For 16 crystals that contain nickel, the bulk modulus and elastic constant C13 given here come from PET-OMat-S calculations run in UPET 0.3.1.

\begin{tabular}{lrr}
\hline
crystal & bulk modulus (GPa) & C13 (GPa) \\
\hline
Cs4MnNi3F12 (R-3m) & 47.80 & 29.1 \\
MnCo8Ni (P3m1) & 131.99 & 40.4 \\
Ni2HgPb (P-6m2) & 93.29 & 58.2 \\
MnCoNi (I4mm) & 95.06 & 62.7 \\
NiAg2Sn (P3m1) & 79.92 & 74.5 \\
NiAg (WC type) & 129.48 & 76.0 \\
NiAuPdSn (P3m1) & 98.07 & 76.5 \\
Mg2MnNi4RhC2 (I4/mmm) & 169.14 & 87.3 \\
Mn2CdNi (P4/mmm) & 95.46 & 87.8 \\
NiCuSn (I4/mmm) & 119.33 & 96.0 \\
Co8NiMo (P3m1) & 188.69 & 104.0 \\
NiCu2Ir (P3m1) & 191.21 & 113.6 \\
Al3NiAgIr (P4mm) & 143.27 & 118.4 \\
NiPtGe (I-4m2) & 157.87 & 143.3 \\
CoNi2Cu2 (I4/mmm) & 176.91 & 147.3 \\
Co3Ni3Cu2 (P-4m2) & 184.84 & 156.8 \\
\hline
\end{tabular}

The elastic constants C13 span 29.1 GPa (Cs4MnNi3F12) to 156.8 GPa (Co3Ni3Cu2). Crystals with a higher bulk modulus mostly have a higher elastic constant C13 as well, though not without exception. MnCo8Ni and Mn2CdNi go against this tendency: MnCo8Ni has the higher bulk modulus (131.99 GPa against 95.46 GPa), yet its elastic constant C13 is lower (40.4 GPa against 87.8 GPa). Averaged over the 4 crystals that contain copper, the elastic constant C13 is 128.4 GPa, compared with 79.8 GPa for the rest.